**Results for films with (010) faces that contain arsenic: electron affinity and ionisation energy**

For 18 films with (010) faces that contain arsenic, the table gives the electron affinity and ionisation energy as calculated with PBEsol in GPAW 26.7.0.

| crystal | crystal structure | film | electron affinity (eV) | ionisation energy (eV) |
|---|---|---|---|---|
| BaGa2As2(010) | P2_1/c | 19.7 Å | 2.7 | 3.546 |
| Ga4InSb2As3(010) | Cm | 6.3 Å | 4.7 | 4.845 |
| Ga3SbAsP(010) | Cm | 8.1 Å | 4.0 | 4.881 |
| In3SbAsP(010) | Cm | 8.7 Å | 3.9 | 4.898 |
| Al4Sb3As(010) | Cm | 10.7 Å | 4.5 | 4.982 |
| CoAs2(010) | P2_1/c | 11.6 Å | 4.9 | 4.990 |
| AlGa3SbAs3(010) | Cm | 6.1 Å | 4.9 | 4.998 |
| Ga4As3P(010) | Cm | 10.1 Å | 4.3 | 5.041 |
| RuAs2(010) | Pnnm | 15.4 Å | 4.9 | 5.058 |
| Al6SbAsP4(010) | Cm | 11.9 Å | 4.5 | 5.106 |
| As2Te2S(010) | Cm | 3.9 Å | 3.9 | 5.169 |
| Al4Sb2AsP(010) | Cm | 8.3 Å | 4.3 | 5.202 |
| Ga5AsP4(010) | Cm | 7.8 Å | 4.1 | 5.262 |
| Al4GaAs5(010) | Cm | 6.0 Å | 5.1 | 5.312 |
| Ga3InAs4(010) | Cm | 4.1 Å | 3.7 | 5.485 |
| AlB3As2P2(010) | Cm | 3.4 Å | 4.2 | 5.512 |
| Al4As3P(010) | Cm | 9.9 Å | 4.0 | 5.535 |
| Al5As3P2(010) | Cm | 4.0 Å | 3.8 | 5.801 |

- The ionisation energy of Al5As3P2(010), 5.801 eV, is the highest in the table, and that of BaGa2As2(010), 3.546 eV, is the lowest.
- No evident pattern links the ionisation energy to the electron affinity among these crystals.
- The ionisation energy hardly separates Ga5AsP4(010) from Al4GaAs5(010), at 5.262 eV and 5.312 eV, while the electron affinity does, at 4.1 eV and 5.1 eV.